# Crystals of three elements, calculated density and mean nearest-neighbour distance

For 14 crystals of three elements, density and mean nearest-neighbour distance were calculated with PET-MAD-S 1.6 using UPET 0.3.1. The results are tabulated below. Mean atomic masses follow from the chemical formulas and are not results of the calculations.

```
crystal    structure  mean atomic mass (u)  density (g/cm³)  mean nearest-neighbour distance (Å)
Ti7C3N4          R3m                 30.51              5.1                               2.1296
CdAs2O6        P-31m                 39.81              6.0                               1.8884
CoAuSe4       P2_1/c                 95.30              8.1                               2.4447
Mg3Cd3Sb4      P-42m                 89.72              5.0                               2.8833
GeSn3C2         P3m1                 75.46              6.4                               2.2592
Nb2CN           C2/m                 52.96              7.8                               2.1921
V2AlC       P6_3/mmc                 35.22              4.9                               2.1906
ZnBe3O4        I-42m                 19.55              4.1                               1.6936
Sn3PbF8        Pm-3m                 59.61              6.0                               2.5237
Al5As4P          R3m                 46.56              3.4                               2.4316
SrZrBi2         R-3m                149.20              7.7                               3.1144
Zr2TiIn       P4/mmm                 86.28              6.7                               3.0699
WMoB4          P-6m2                 53.84              9.8                               1.9384
Nb3Mo5N8          Cm                 54.41              8.7                               2.1726
```

A larger mean nearest-neighbour distance generally goes with a higher mean atomic mass in this set. An exception: the mean nearest-neighbour distance of V2AlC is larger than that of WMoB4 (2.1906 Å against 1.9384 Å), whereas its mean atomic mass is lower (35.22 u against 53.84 u).